The mean nearest-neighbour distance and band gap of crystals that contain cadmium from calculation

We calculated the mean nearest-neighbour distance and band gap of 8 crystals that contain cadmium with WC, using Quantum ESPRESSO 7.5, and collected the results in the table below. The column for mean atomic mass followed from the composition alone and did not depend on the calculations.

```
crystal,mean nearest-neighbour distance (Å),band gap (eV),mean atomic mass (u)
CdHgSeS (P3m1),2.5619,0.000,106.0
ZnCdO2 (P-4m2),2.0341,0.000,52.4
CdAu (NiAs type),2.7693,0.000,154.7
CdHgS2 (P4/mmm),2.7067,0.000,94.3
ZnCdTeSe (P3m1),2.5385,0.608,96.1
MgIn4CdO8 (F-43m),2.1302,1.385,51.7
CaCdF4 (P4/mmm),2.3429,4.087,38.1
Ca3CdF8 (Pm-3m),2.3460,4.986,32.1
```

Crystals with a higher mean atomic mass mostly showed a smaller band gap. The tendency did not hold for ZnCdTeSe compared with ZnCdO2: with a higher mean atomic mass (96.1 u against 52.4 u), ZnCdTeSe had a larger band gap, 0.608 eV against 0.000 eV. Calculations of this kind did not establish whether all of these crystals can be made, and some exist only on paper.